Calculated Young's modulus and elastic constant C33 of crystals of space group R3m

Listed here are 12 crystals of space group R3m with their Young's modulus and elastic constant C33, all calculated at the PET-OMAD-S level using UPET.

| crystal | Young's modulus (GPa) | C33 (GPa) |
|---|---|---|
| K2Ba3SrCa2 | 7 | 16.03 |
| Mg4TeSeS2 | 38 | 76.37 |
| Si3Sn2Pb3 | 49 | 82.46 |
| ZnCdSe2 | 55 | 101.36 |
| ZnSiBiAs | 59 | 81.04 |
| HfWSiC | 70 | 286.22 |
| In3BP4 | 76 | 166.83 |
| Si3Ge7 | 108 | 142.79 |
| AlCuAg | 116 | 193.94 |
| V2Ru3Ge2 | 236 | 345.50 |
| SiGe4SnN8 | 383 | 555.69 |
| TiTa2NbC4 | 393 | 435.84 |

- SiGe4SnN8 has the highest elastic constant C33 in the table (555.69 GPa), and K2Ba3SrCa2 the lowest elastic constant C33 (16.03 GPa).
- Crystals with a higher elastic constant C33 tend to have a higher Young's modulus as well.
- One exception is HfWSiC, whose elastic constant C33 of 286.22 GPa is higher than the 142.79 GPa of Si3Ge7, whilst its Young's modulus, 70 GPa, is lower than 108 GPa.
- Of the crystals listed, 3 contain germanium. Their mean elastic constant C33 is 347.99 GPa, compared with 160.01 GPa for the rest.

Calculations of this kind do not show whether all of these crystals can be made, and some exist only on paper.